Band gaps of crystals of space group Ibam: calculated values

For 7 crystals of space group Ibam, the band gaps were computed with PBE0@PBE in GPAW, and the results appear in the table. The calculations started from structures that had already been relaxed with PBEsol. The mean atomic mass in the table was not a result of the calculations. It followed directly from the chemical formula.

| crystal | mean atomic mass (u) | band gap (eV) |
|---|---|---|
| ZnSiO3 | 28 | 6.2 |
| Na2MgSe2 | 46 | 3.7 |
| Na2CaSe2 | 49 | 3.7 |
| Na2ZnSe2 | 54 | 3.5 |
| LiAg3S2 | 66 | 3.1 |
| Na2CdSe2 | 63 | 2.8 |
| K2NaGaAs2 | 53 | 2.3 |

No crystal in the table exceeded the band gap of ZnSiO3, which came to 6.2 eV, and none fell below the 2.3 eV of K2NaGaAs2. Crystals with a higher mean atomic mass mostly had a smaller band gap. The tendency did not hold for LiAg3S2 and K2NaGaAs2. Although LiAg3S2 had the higher mean atomic mass, 66 u against 53 u, its band gap was larger (3.1 eV against 2.3 eV).